Crystals of space group Cm that contain selenium: band gap and formation energy

Calculated with PBEsol in GPAW, the band gap and formation energy of 15 crystals of space group Cm that contain selenium are listed here.

```
crystal        band gap (eV)  formation energy (eV/atom)
Ir3Te5Se                0.00                      -0.325
Ag2HgSiTe2SeO           0.29                      -0.343
HfPt2TeSe5              0.00                      -0.610
Ti2FeSeS3               0.00                      -1.191
Sb4Te3Se2S              0.00                       0.023
TiSn3Te2Se2S4           0.00                      -0.504
ZnCd4Se4S               0.60                      -0.591
Ta3NbSe10               0.00                      -0.374
LiVSeS                  0.00                      -1.038
Zr2Sn2Te3SeS4           0.00                      -0.775
Zn4Se3O                 0.00                      -0.740
Zr4Te3SeS4              0.00                      -1.276
Au2HgSiTeSe3            0.00                      -0.106
MgTiSe3                 0.00                      -1.052
Ca2Sn2Te3Se3            0.00                      -0.742
```

The table shows no clear tendency connecting band gap with formation energy. The formation energy is highest for Sb4Te3Se2S and lowest for Zr4Te3SeS4.